For 9 crystals with the Heusler structure, formation energy and maximum atomic spin moment were calculated with GPAW at the PBEsol level, and the results are collected below. Only the mean atomic mass does not come from the calculations, since it follows directly from the formula.

```json
[
  {"crystal": "Co2ReSi", "mean atomic mass (u)": 83.0, "formation energy (eV/atom)": 0.04, "max. spin moment of an atom (μB)": 1.00},
  {"crystal": "Mn2CoRh", "mean atomic mass (u)": 67.9, "formation energy (eV/atom)": 0.03, "max. spin moment of an atom (μB)": 2.97},
  {"crystal": "FePd2Pt", "mean atomic mass (u)": 115.9, "formation energy (eV/atom)": 0.03, "max. spin moment of an atom (μB)": 3.17},
  {"crystal": "TaCo2Sn", "mean atomic mass (u)": 104.4, "formation energy (eV/atom)": -0.17, "max. spin moment of an atom (μB)": 0.70},
  {"crystal": "FeRu2Pb", "mean atomic mass (u)": 116.3, "formation energy (eV/atom)": 0.38, "max. spin moment of an atom (μB)": 3.06},
  {"crystal": "MnInCu2", "mean atomic mass (u)": 74.2, "formation energy (eV/atom)": 0.09, "max. spin moment of an atom (μB)": 3.44},
  {"crystal": "FeCoPt2", "mean atomic mass (u)": 126.2, "formation energy (eV/atom)": 0.05, "max. spin moment of an atom (μB)": 2.96},
  {"crystal": "FeCo2Sn", "mean atomic mass (u)": 73.1, "formation energy (eV/atom)": -0.03, "max. spin moment of an atom (μB)": 2.83},
  {"crystal": "Mn2AlW", "mean atomic mass (u)": 80.2, "formation energy (eV/atom)": -0.23, "max. spin moment of an atom (μB)": 0.57}
]
```

Looking across the table, formation energy and maximum atomic spin moment tend to rise together, although the trend is not strict. For FeCoPt2 and FePd2Pt, things go the other way: FeCoPt2 leads in formation energy with 0.05 eV/atom against 0.03 eV/atom, but its maximum atomic spin moment is smaller, at 2.96 μB compared with 3.17 μB.